This entry gives the calculated Young's modulus and elastic constant C11 for 11 crystals that contain calcium, obtained with SevenNet-0 in SevenNet 0.13.0.

```
crystal	Young's modulus (GPa)	C11 (GPa)
BaCaFeH6 (F-43m)	36.72	71
Ca3GeAs (Pm-3m)	39.34	78
BaCaF4 (R-3m)	55.71	80
CaAgAs (P-62m)	55.99	77
Ca3GeS (Pm-3m)	63.39	111
SrCaNF (R3m)	66.99	117
Ca3ZnS4 (Pm-3m)	81.98	116
CaMoSnO6 (P312)	91.33	178
SrCaCr2O4 (I4/mmm)	127.80	251
Ca2VMnO6 (P4/mmm)	162.48	222
BaCaNb2O6 (P4/mmm)	164.86	306
```

At 164.86 GPa, the Young's modulus of BaCaNb2O6 is the highest in the table. The lowest Young's modulus belongs to BaCaFeH6, with 36.72 GPa. As a rule, the elastic constant C11 is higher where the Young's modulus is higher, with some exceptions. CaAgAs runs against this trend. Its Young's modulus is higher than that of Ca3GeAs (55.99 GPa against 39.34 GPa), yet its elastic constant C11 is lower (77 GPa against 78 GPa).